Calculated density, volume per atom and Fermi velocity for crystals of space group P4/mmm

This table gives 12 crystals of space group P4/mmm with their density, volume per atom and Fermi velocity, calculated in VASP 6.6.1 with LDA.

| crystal | density (g/cm³) | volume per atom (Å³) | mean Fermi velocity (×10⁵ m/s) |
|---|---|---|---|
| ZnAl | 5.01 | 15.3 | 13.90 |
| ZrVSi2 | 5.02 | 16.4 | 2.94 |
| TiNiSi2 | 5.54 | 12.2 | 4.38 |
| CuScO2 | 5.88 | 9.9 | 5.50 |
| TiPdSi2 | 6.43 | 13.6 | 4.37 |
| Al2CuRu | 7.10 | 12.8 | 6.54 |
| Sc2HfFe | 7.63 | 17.6 | 2.64 |
| Zn3Ni | 8.61 | 12.3 | 6.78 |
| TiMo3 | 9.30 | 15.0 | 6.17 |
| In2CoNi | 10.09 | 14.3 | 4.12 |
| Al2RhIr | 11.11 | 13.0 | 4.57 |
| TiW3 | 16.29 | 15.3 | 6.32 |

In this set, density does not follow volume per atom in any clear way. The mean atomic mass divided by the volume per atom gives the density. In u and Å³, the factor 1.6605 converts it to g/cm³. Crystals that contain silicon (3 of them) average 5.66 g/cm³ in density. The others average 9.00 g/cm³.

LDA tends to give slightly smaller volumes than measured. Densities are then slightly too high.